We calculated the product of resistivity and mean free path and transverse speed of sound of 15 crystals of three elements with r2SCAN, using the unnamed plane-wave code. The results are shown in the table below.

| crystal | structure | resistivity × mean free path (×10⁻¹⁶ Ω m²) | transverse speed of sound (km/s) |
|---|---|---|---|
| TaNbW2 | P4/mmm | 6.45 | 2.1 |
| ZrHfN2 | P4/mmm | 6.58 | 3.9 |
| Ti2CO | R-3m | 8.87 | 5.3 |
| Ti2NiW | P4/mmm | 8.89 | 2.5 |
| VWC | Pmn2_1 | 10.17 | 3.7 |
| TiAlW2 | P4/mmm | 10.18 | 2.8 |
| Li2ZnAl | F-43m | 10.67 | 3.7 |
| NbMoN2 | Imm2 | 10.99 | 5.0 |
| AlCo2Mo | P4/mmm | 12.46 | 4.2 |
| Hf2AlCu | P4/mmm | 12.95 | 2.2 |
| CuAg2Sn | I-4m2 | 13.34 | 1.4 |
| ZrMoN | P3m1 | 14.49 | 3.8 |
| TiAl2Cu | P-6m2 | 15.54 | 4.1 |
| TiAlAg | I4mm | 15.99 | 3.2 |
| WSiGe | P4/nmm | 50.21 | 4.0 |

In this table, the product of resistivity and mean free path and the transverse speed of sound do not seem to be related in any clear way. It is instructive to compare Ti2CO with Ti2NiW. Their product of resistivity and mean free path is almost the same (8.87 ×10⁻¹⁶ Ω m² and 8.89 ×10⁻¹⁶ Ω m²), yet the transverse speed of sound is 5.3 km/s for Ti2CO and 2.5 km/s for Ti2NiW. Among these crystals, the product of resistivity and mean free path is largest for WSiGe, where it reaches 50.21 ×10⁻¹⁶ Ω m². It is smallest for TaNbW2, at 6.45 ×10⁻¹⁶ Ω m².